Table of energy above the bulk, mean nearest-neighbour distance and layer spacing for sheets that contain oxygen

This table holds calculated values of the energy above the bulk, mean nearest-neighbour distance and layer spacing for 10 sheets that contain oxygen. All calculations used SevenNet-l3i5+D3(BJ) and were run in SevenNet.

```json
[
  {"crystal": "PtO2", "form": "5 layers", "energy above the bulk (J/m²)": 0.71, "mean nearest-neighbour distance (Å)": 2.051, "layer spacing (Å)": 4.1300},
  {"crystal": "HfO2", "form": "2 layers", "energy above the bulk (J/m²)": 0.38, "mean nearest-neighbour distance (Å)": 2.103, "layer spacing (Å)": 4.6006},
  {"crystal": "MgSn5O6", "form": "2 layers", "energy above the bulk (J/m²)": 0.45, "mean nearest-neighbour distance (Å)": 2.151, "layer spacing (Å)": 4.8277},
  {"crystal": "VOF", "form": "2 layers", "energy above the bulk (J/m²)": 0.61, "mean nearest-neighbour distance (Å)": 2.007, "layer spacing (Å)": 5.7452},
  {"crystal": "Sb2Te2O", "form": "2 layers", "energy above the bulk (J/m²)": 0.49, "mean nearest-neighbour distance (Å)": 2.518, "layer spacing (Å)": 5.7510},
  {"crystal": "SnPb3O4", "form": "2 layers", "energy above the bulk (J/m²)": 0.45, "mean nearest-neighbour distance (Å)": 2.222, "layer spacing (Å)": 5.8696},
  {"crystal": "Tl2O", "form": "4 layers", "energy above the bulk (J/m²)": 0.41, "mean nearest-neighbour distance (Å)": 2.558, "layer spacing (Å)": 6.3099},
  {"crystal": "ScGaO3", "form": "4 layers", "energy above the bulk (J/m²)": 0.89, "mean nearest-neighbour distance (Å)": 1.916, "layer spacing (Å)": 6.7459},
  {"crystal": "YIO", "form": "3 layers", "energy above the bulk (J/m²)": 0.29, "mean nearest-neighbour distance (Å)": 2.620, "layer spacing (Å)": 9.1318},
  {"crystal": "LaIO", "form": "2 layers", "energy above the bulk (J/m²)": 0.30, "mean nearest-neighbour distance (Å)": 2.749, "layer spacing (Å)": 9.2294}
]
```

As a rule, the mean nearest-neighbour distance tends to be smaller where the energy above the bulk is higher. Compare Sb2Te2O and HfO2: Sb2Te2O has a higher energy above the bulk, 0.49 J/m² against 0.38 J/m², and still its mean nearest-neighbour distance of 2.518 Å is larger than the 2.103 Å of HfO2. The energy above the bulk ranges from 0.29 J/m² for YIO to 0.89 J/m² for ScGaO3.